**Crystals that contain silver compared by elastic constant C12, elastic constant C44 and minimum direct gap**

For this exercise we calculated the elastic constant C12, elastic constant C44 and minimum direct gap of 15 crystals that contain silver with GFN1-xTB, using tblite, and collected the results in the table.

```
crystal,C12 (GPa),C44 (GPa),minimum direct gap (eV)
NaAg3Cl4 (P-43m),29.3,4.37,3.15
NaAg3I4 (P-43m),30.9,9.03,2.89
LiAg3Cl4 (P-43m),35.6,7.28,3.07
Ag5AuCl6 (R3),38.4,5.21,2.08
MgAg6Cl8 (Fm-3m),38.7,7.39,1.98
AgBr (rock salt),39.5,6.22,3.08
CuAgCl2 (R3m),40.4,6.10,1.70
Ag3AuCl4 (P-43m),40.9,7.47,1.89
AgCl (rock salt),42.2,2.41,3.13
CuAg3Br4 (R-3m),45.5,17.95,1.29
Ag3IBr2 (P-3m1),47.9,16.48,1.89
Ag3Br2Cl (P-3m1),49.1,17.65,1.94
CuAg3Br2Cl2 (R-3m),49.7,19.51,1.22
CuAg3Cl4 (R-3m),50.6,23.95,0.79
Ag2ICl (R-3m),51.0,17.70,1.50
```

The minimum direct gap is largest for NaAg3Cl4, at 3.15 eV, and smallest for CuAg3Cl4, at 0.79 eV. Crystals with a higher elastic constant C44 mostly have a smaller minimum direct gap, although this is a tendency rather than a strict rule. NaAg3I4 and CuAgCl2 go against this. The elastic constant C44 is higher for NaAg3I4 (9.03 GPa) than for CuAgCl2 (6.10 GPa), whereas the minimum direct gap of NaAg3I4, 2.89 eV, is larger than that of CuAgCl2, 1.70 eV. If we take only the 4 crystals that contain copper, we find a mean minimum direct gap of 1.25 eV, compared with 2.42 eV for all others.